Density of states near the Fermi level, lattice parameter a and density for crystals of space group P-62m that contain nickel

Set: 8 crystals of space group P-62m that contain nickel. Quantities: density of states near the Fermi level, lattice parameter a and density. Source: PBEsol calculations in SIESTA. The mean atomic mass was not computed in these runs. It is set by the composition.

| crystal | DOS within 0.2 eV of the Fermi level (states/eV per atom) | a (Å) | density (g/cm³) | mean atomic mass (u) |
|---|---|---|---|---|
| TiGaNi | 0.68 | 6.789 | 7.229 | 58.8 |
| MnNiP | 0.65 | 5.815 | 7.236 | 48.2 |
| Ni6Si2B | 0.45 | 6.114 | 7.718 | 46.6 |
| Ni6Si2C | 0.31 | 6.113 | 7.803 | 46.7 |
| ZrGaNi | 0.39 | 6.817 | 7.948 | 73.2 |
| GaNi6Si2 | 0.58 | 6.557 | 8.042 | 53.1 |
| NiPdAs | 0.64 | 6.965 | 9.719 | 80.0 |
| HfGaNi | 0.31 | 6.802 | 11.334 | 102.3 |

The lattice parameter a spans from 5.815 Å for MnNiP to 6.965 Å for NiPdAs. A higher mean atomic mass usually goes with a larger lattice parameter a in this table. Not all pairs follow the trend. MnNiP has a higher mean atomic mass than Ni6Si2B (48.2 u vs. 46.6 u). Its lattice parameter a is smaller, though: 5.815 Å vs. 6.114 Å. TiGaNi 6.789 Å, ZrGaNi 6.817 Å, HfGaNi 6.802 Å. Here one element moves down its group, but the lattice parameter a neither rises nor falls all the way.